### Summary of computed ionisation energy and minimum direct gap for single layers

We calculated the ionisation energy and minimum direct gap of 11 single layers with r2SCAN as implemented in the unnamed plane-wave code, and the values are collected in the table.

| crystal | ionisation energy (eV) | minimum direct gap (eV) |
|---|---|---|
| BN | 6.04 | 5.4 |
| Al6Se5S | 6.08 | 2.3 |
| Ge2BrN | 5.29 | 1.3 |
| BP | 5.26 | 1.1 |
| MgB2H8 | 8.97 | 6.2 |
| Sc2Sb4Te9 | 5.17 | 1.1 |
| PtSe2 | 5.96 | 1.8 |
| Bi2Se3 | 5.83 | 1.5 |
| BSb | 4.66 | 0.4 |
| InClO | 8.08 | 3.6 |
| BAs | 5.09 | 1.0 |

Of the crystals in the table, MgB2H8 had the largest minimum direct gap (6.2 eV) and BSb the smallest minimum direct gap (0.4 eV). Crystals with a larger minimum direct gap generally had a higher ionisation energy, although the trend was not strict. For BN and Al6Se5S, the relation was reversed: BN had the larger minimum direct gap (5.4 eV, compared with 2.3 eV), yet its ionisation energy (6.04 eV) was lower than that of Al6Se5S (6.08 eV).